## Crystals of space group P-1: formation energy and band gap from calculation

Using GPAW 26.7.0, the formation energy and band gap of the 7 crystals of space group P-1 collected in this table were computed with LDA.

```
crystal     formation energy (eV/atom)  band gap (eV)
Al5Cu2                          -0.097           0.00
Pb2SeS                          -0.563           0.00
BeGaAgS3                        -0.652           1.84
CsZnBAs2O8                      -1.887           3.63
HfGeSn2O8                       -2.441           2.03
CsZnBP2O8                       -2.513           5.19
Sc2TaNbO8                       -3.538           3.83
```

There is a general tendency for the formation energy to be lower where the band gap is larger. This does not hold for CsZnBAs2O8 compared with HfGeSn2O8. With a larger band gap, 3.63 eV versus 2.03 eV, CsZnBAs2O8 nonetheless has a higher formation energy, -1.887 eV/atom versus -2.441 eV/atom. Splitting the table into the 4 crystals that contain oxygen and the rest gives mean values of band gap of 3.67 eV and 0.61 eV, respectively.